Set: 9 crystals that contain iron. Quantities: formation energy, volume per atom and density. Source: AM05 calculations in Quantum ESPRESSO 7.5.

| crystal | structure | formation energy (eV/atom) | volume per atom (Å³) | density (g/cm³) |
|---|---|---|---|---|
| VFeBi | half-Heusler | 0.189 | 16.662 | 10.490 |
| FeNi2Pt | P-3m1 | 0.003 | 12.011 | 12.730 |
| TiInFeCo | F-43m | -0.205 | 13.221 | 8.712 |
| TiGaFeCo | F-43m | -0.529 | 11.706 | 8.241 |
| TiAlFeCo | F-43m | -0.595 | 11.760 | 6.694 |
| FeCo | CsCl type | -0.032 | 10.892 | 8.749 |
| VFeP | half-Heusler | -0.792 | 12.205 | 6.248 |
| FeCoNi2 | P-3m1 | 0.005 | 10.489 | 9.189 |
| VFeSb | half-Heusler | -0.240 | 15.530 | 8.146 |

A higher density usually goes with a higher formation energy in this table. The trend fails for FeNi2Pt against VFeBi. Density: 12.730 g/cm³ and 10.490 g/cm³. Formation energy: 0.003 eV/atom and 0.189 eV/atom. The formation energy of FeNi2Pt is lower despite the higher density. Top of the range in density: FeNi2Pt, 12.730 g/cm³. Bottom: VFeP, 6.248 g/cm³.